# Computed electron affinity, mean nearest-neighbour distance and band gap for films that contain tellurium

We report here the electron affinity, mean nearest-neighbour distance and band gap of 8 films that contain tellurium, each calculated with PBE in VASP.

```
crystal          crystal structure    film  electron affinity (eV)  mean nearest-neighbour distance (Å)  band gap (eV)
TeO2(001)               P2_12_12_1   8.8 Å                     4.1                               1.8820          2.862
MgTe(10-10)               wurtzite  12.0 Å                     3.4                               2.7617          2.415
MgZnTe2(110)                Pmc2_1  11.6 Å                     3.6                               2.6694          1.956
MgCdTe2(11-20)                 R3m   7.0 Å                     3.6                               2.7851          1.845
ZnHgTeSe(11-20)                R3m   6.6 Å                     4.2                               2.5755          1.111
CdTe(10-10)               wurtzite  16.2 Å                     4.2                               2.8282          1.064
AgInTe2(11-20)                 R3m   9.3 Å                     4.4                               2.7684          0.569
HgTe(110)              zinc blende  11.8 Å                     4.6                               2.8326          0.345
```

- With few exceptions, the electron affinity is smaller where the band gap is larger.
- For TeO2(001) and MgZnTe2(110), the trend does not hold: the band gap is 2.862 eV for TeO2(001) and 1.956 eV for MgZnTe2(110), whereas the electron affinity is 4.1 eV and 3.6 eV, respectively, so the electron affinity of TeO2(001) is larger.
- The 3 crystals that contain magnesium have a mean electron affinity of 3.5 eV, compared with 4.3 eV for the rest.